Calculations with PBEsol in the unnamed code gave the change in volume per atom, distance to the site's neighbours and density of states near the Fermi level listed here. The table holds 11 tin-doped crystals.

```
crystal	crystal structure	defect	change in volume (%)	mean distance to neighbours (Å)	DOS within 0.4 eV of the Fermi level (states/eV per atom)
NiSi	P2_13	Sn-doped, cell of 32 atoms	2.790	2.5526	0.372
Co2NiSi6	I4/mmm	Sn-doped, cell of 36 atoms	2.216	2.4423	0.241
Co	hcp	Sn-doped, cell of 36 atoms	2.131	2.5511	0.986
Al3In	I4/mmm	Sn-doped, cell of 32 atoms	2.014	3.0716	0.442
GaFeCo2	Heusler	Sn-doped, cell of 32 atoms	1.921	2.5169	0.545
WSiGe	I4mm	Sn-doped, cell of 27 atoms	1.792	2.7302	0.202
Ga4In2Sb5As	Pm	Sn-doped, cell of 24 atoms	1.015	2.8052	0.136
Zr5Ga3O	P6_3/mcm	Sn-doped, cell of 36 atoms	0.623	2.7731	0.599
Ti5Al2C3	R-3m	Sn-doped, cell of 40 atoms	0.565	2.9771	0.335
InHg	R-3m	Sn-doped, +2.4% biaxial strain in the (0001) plane, cell of 32 atoms	-0.301	3.0216	0.429
La6MgAl	P4/mmm	Sn-doped, cell of 32 atoms	-0.523	3.4827	1.243
```

Sn-doped La6MgAl has the highest density of states near the Fermi level, at 1.243 states/eV per atom. Sn-doped Ga4In2Sb5As has the lowest, at 0.136 states/eV per atom. Sorting by change in volume per atom gives no clear order in density of states near the Fermi level. The two look unrelated in this set.